Crystals of space group P3m1 that contain arsenic: band gap and mean nearest-neighbour distance

Each row of the table is one of 9 crystals of space group P3m1 that contain arsenic. The columns hold band gap and mean nearest-neighbour distance. These were obtained from calculations with PBEsol+D3(BJ) in GPAW 26.7.0.

```
crystal     band gap (eV)  mean nearest-neighbour distance (Å)
Ga2InAs3              0.0                               2.4643
In3SbAsP              0.0                               2.5936
AlIn2AsN2             0.0                               2.1096
GaB2As3               0.0                               2.1114
GaIn2As3              0.0                               2.5232
Al5GaAs3P3            1.2                               2.3780
Ga3SbAsP              0.0                               2.4305
AlIn2AsP2             0.8                               2.4673
AlIn2Sb2As            0.0                               2.6068
```

The largest mean nearest-neighbour distance in the table is that of AlIn2Sb2As, 2.6068 Å. The smallest is that of AlIn2AsN2, 2.1096 Å. In this table, the mean nearest-neighbour distance and the band gap show no clear relation. For Ga2InAs3 the mean nearest-neighbour distance is 2.4643 Å, and for AlIn2AsP2 it is 2.4673 Å. These are close. The band gap is 0.0 eV and 0.8 eV, which is a clear difference.